**Computed ionisation energy, electron affinity and minimum direct gap: films with (001) faces**

We calculated the ionisation energy, electron affinity and minimum direct gap for 13 films with (001) faces and collected the results in the table below. The method was LDA, and the program was GPAW. Before these calculations, the crystal structures had been relaxed with PBE.

\begin{tabular}{lrrrrr}
\hline
crystal & crystal structure & film & ionisation energy (eV) & electron affinity (eV) & minimum direct gap (eV) \\
\hline
ScInN2(001) & – & 9 Å, In at the surface & 4.351 & 4.0 & 0.5 \\
SnO2(001) & rutile & 6.5 Å & 6.965 & 6.5 & 0.4 \\
CdSb(001) & Pbca & 13.1 Å & 4.643 & 4.3 & 0.4 \\
ZnP2(001) & P2\_1/c & 11.2 Å & 5.349 & 5.0 & 0.3 \\
SiO2(001) & P4\_12\_12 & 8.9 Å & 8.389 & 4.9 & 3.5 \\
WSBr(001) & F-43m & 15.1 Å & 4.847 & 4.4 & 0.5 \\
YNbO4(001) & P2/c & 8.0 Å & 7.495 & 4.2 & 3.4 \\
GaSb(001) & Pa-3 & 7.5 Å & 4.469 & 4.1 & 0.6 \\
KSbS2(001) & C2/c & 14.8 Å & 5.014 & 3.7 & 1.3 \\
GeO2(001) & Pa-3 & 7.1 Å & 8.137 & 6.8 & 1.3 \\
PbS(001) & rock salt & 12.0 Å & 4.803 & 3.6 & 1.2 \\
Si2SnO6(001) & C2/c & 5.1 Å & 7.078 & 5.3 & 1.8 \\
ScAlN2(001) & – & 9 Å, Al at the surface & 5.672 & 5.2 & 0.4 \\
\hline
\end{tabular}

Looking down the electron affinity column, we found the largest value for GeO2(001) (6.8 eV) and the smallest for PbS(001) (3.6 eV). When we sorted the crystals by electron affinity, the ionisation energy mostly rose along with it: where the electron affinity was larger, the ionisation energy was usually higher too. The trend breaks for SnO2(001) and SiO2(001). Although the electron affinity of SnO2(001) is larger (6.5 eV, compared with 4.9 eV for SiO2(001)), the ionisation energy of SnO2(001) is lower (6.965 eV, compared with 8.389 eV). The 5 crystals that contain oxygen had a mean electron affinity of 5.5 eV. For the other crystals the mean was 4.3 eV.